## Maximum gap near the Fermi level and maximum atomic spin moment of point defects in crystals that contain oxygen

We use FLEUR with PBE to calculate the maximum gap near the Fermi level and maximum atomic spin moment of 12 point defects in crystals that contain oxygen. The table shows the results. We first relax all structures with PBEsol and then carry out the calculations on them.

| crystal | crystal structure | defect | max. gap near the Fermi level (eV) | max. spin moment of an atom (μB) |
|---|---|---|---|---|
| KLaO2 | R-3m | Ba-doped, cell of 28 atoms | 3.860 | 0.10 |
| ZrO2 | rutile | 25% F, +1% biaxial strain in the (001) plane | 3.816 | 0.32 |
| MgZnAl4O8 | F-43m | 12.5% N | 3.388 | 0.49 |
| Mg2ZnO3 | Immm | Zn vacancy, +1.5% biaxial strain in the (001) plane, cell of 29 atoms | 3.213 | 0.16 |
| LiAlO2 | R-3m | Pb-doped, −0.75% biaxial strain in the (0001) plane, cell of 28 atoms | 3.128 | 0.25 |
| Mg2TiO4 | spinel | 12.5% Cl | 2.878 | 0.40 |
| Ba5SrO6 | C2/m | Ba vacancy (site 1 of 3), cell of 23 atoms | 2.802 | 0.24 |
| HfO2 | rutile | 25% N | 2.027 | 0.57 |
| Ga2O3 | R-3c | 25% Cd | 2.004 | 0.16 |
| MgZn2O3 | P-3m1 | Zn vacancy, +3% biaxial strain in the (0001) plane, cell of 23 atoms | 1.946 | 0.23 |
| Sr2HfTiO6 | I4/m | 16.7% N | 1.672 | 0.48 |
| SnO2 | P4_2/mnm | F interstitial, cell of 25 atoms | 0.538 | 0.33 |

The maximum atomic spin moment does not follow the maximum gap near the Fermi level in any clear way here.